# Computed values for nitrogen vacancies: maximum shift of a host atom and maximum gap near the Fermi level

Calculated maximum shift of a host atom and maximum gap near the Fermi level are given for 9 nitrogen vacancies. The calculations were done with r2SCAN in VASP 6.6.1.

```
crystal     crystal structure                                               defect  max. shift of a host atom (Å)  max. gap near the Fermi level (eV)
Al2GaInN4               P-42m                          N vacancy, cell of 31 atoms                           0.41                               2.662
GaAlN2                     Cm            N vacancy (site 2 of 6), cell of 35 atoms                           0.12                               2.394
Zr3Sn3N8                 R-3m  N vacancy (next to 3 Sn and 1 Zr), cell of 27 atoms                           0.08                               0.825
ScAlN2                 P4/mmm  N vacancy (next to 4 Al and 2 Sc), cell of 31 atoms                           0.25                               0.733
AlGa3In4N8               P3m1            N vacancy (site 4 of 8), cell of 47 atoms                           0.21                               0.667
Sc3InN4                 Pm-3m           N vacancy (next to 6 Sc), cell of 31 atoms                           0.08                               0.515
Sr6BiSbN2               Fm-3m                          N vacancy, cell of 29 atoms                           0.15                               0.468
Y3AlN4                  P-43m                          N vacancy, cell of 31 atoms                           0.24                               0.403
Sc5GaN6                  C2/m            N vacancy (site 2 of 2), cell of 35 atoms                           0.13                               0.289
```

In this table, no clear relation is seen between maximum gap near the Fermi level and maximum shift of a host atom. Averaged over the 4 crystals that contain gallium, the maximum gap near the Fermi level is 1.503 eV. Averaged over the others, it is 0.589 eV.